Results for crystals that contain selenium: minimum direct gaps

Below are 6 crystals that contain selenium with their minimum direct gaps. The values come from calculations with WC, run in GPAW. Before these calculations, all crystal structures had been relaxed with PBEsol. The mean atomic mass needs no calculation. The formula alone fixes it.

| crystal | structure | mean atomic mass (u) | minimum direct gap (eV) |
|---|---|---|---|
| LiInSe2 | I-42d | 69.9 | 1.61 |
| Mg2Zn2SeS3 | P3m1 | 44.3 | 1.72 |
| Cd3Se3O10 | P2_1 | 45.9 | 3.18 |
| Mg3HgTe2SeS | P3m1 | 80.0 | 0.41 |
| Zn3HgTe2Se2 | Pmm2 | 101.2 | 0.26 |
| Cd3Se2S | Imm2 | 87.9 | 0.56 |

The minimum direct gap is largest for Cd3Se3O10 (3.18 eV) and smallest for Zn3HgTe2Se2 (0.26 eV). A higher mean atomic mass goes with a smaller minimum direct gap in most cases here. Cd3Se3O10 and Mg2Zn2SeS3 go against this. The mean atomic mass of Cd3Se3O10 is higher, 45.9 u against 44.3 u. Yet its minimum direct gap is larger, 3.18 eV against 1.72 eV.